### Crystals that contain oxygen: band gap and effective electron mass

Below are 12 crystals that contain oxygen. The columns give their band gap and effective electron mass. These values come from vdW-DF3-opt1 calculations in Quantum ESPRESSO 7.5.

| crystal | band gap (eV) | electron mass (mₑ) |
|---|---|---|
| SnO2 (Pbca) | 1.11 | 0.2 |
| WO3 (P4/ncc) | 1.12 | 0.3 |
| BaSrTl4O4 (P2/m) | 1.38 | 0.3 |
| AlGaIn2O6 (P-6m2) | 1.76 | 0.2 |
| ScGaIn2O6 (P-6m2) | 1.80 | 0.2 |
| GeO2 (Pbca) | 1.80 | 0.2 |
| SrPtTeO6 (P312) | 2.03 | 0.7 |
| Nb2O5 (C2/m) | 2.15 | 0.6 |
| Ba3HfSn2O9 (P-3m1) | 2.43 | 0.3 |
| Ba3ZrSn2O9 (P-3m1) | 2.60 | 0.3 |
| BaSrZr2O6 (I-42m) | 3.56 | 0.7 |
| HfO2 (Pbca) | 4.36 | 0.9 |

The largest band gap belongs to HfO2, with 4.36 eV. The smallest belongs to SnO2, with 1.11 eV. The effective electron mass mostly grows with the band gap. A few crystals may break this pattern. An exception: ScGaIn2O6 has a band gap of 1.80 eV, above the 1.12 eV of WO3. Its effective electron mass, 0.2 mₑ, is smaller than the 0.3 mₑ of WO3.